For 12 films with (110) faces, the work function, mean nearest-neighbour distance, surface energy and density of states near the Fermi level below were calculated with PBEsol in GPAW 26.7.0.

```
crystal	crystal structure	film	work function (eV)	mean nearest-neighbour distance (Å)	surface energy (J/m²)	DOS within 0.2 eV of the Fermi level (states/eV per atom)
Li2ScAg2(110)	C2/m	10.4 Å	2.8	2.6769	1.0	0.6
ScAg(110)	CsCl type	14.4 Å	3.7	2.8519	1.3	1.0
YRh(110)	CsCl type	7.2 Å	3.7	2.8628	1.5	0.6
LiInAgPd(110)	F-43m	4.5 Å	4.1	2.7059	1.0	0.3
ScP(110)	rock salt	7.4 Å	4.2	2.5523	1.7	0.2
HfRu(110)	CsCl type	6.8 Å	4.5	2.7258	2.6	0.6
Al2Pt(110)	antifluorite	10.4 Å	4.6	2.5158	1.5	0.5
Ga2Pt(110)	antifluorite	4.2 Å	4.6	2.5437	1.2	0.5
Ta2AlGa(110)	Pmmm	7.0 Å	4.7	2.7515	1.9	0.6
Nb2GaRh(110)	Pmmm	4.6 Å	4.7	2.6530	1.9	1.1
Pt2SiGe(110)	P4mm	4.9 Å	4.9	2.4550	0.8	0.2
MoB4(110)	Immm	5.1 Å	5.0	1.8052	2.3	0.4
```

Where the mean nearest-neighbour distance is larger, the work function tends to be smaller. The tendency does not hold for Ta2AlGa(110) against ScP(110). With a mean nearest-neighbour distance of 2.7515 Å against 2.5523 Å, Ta2AlGa(110) still has a work function of 4.7 eV, which is larger than the 4.2 eV of ScP(110). The mean nearest-neighbour distance ranges from 1.8052 Å for MoB4(110) to 2.8628 Å for YRh(110).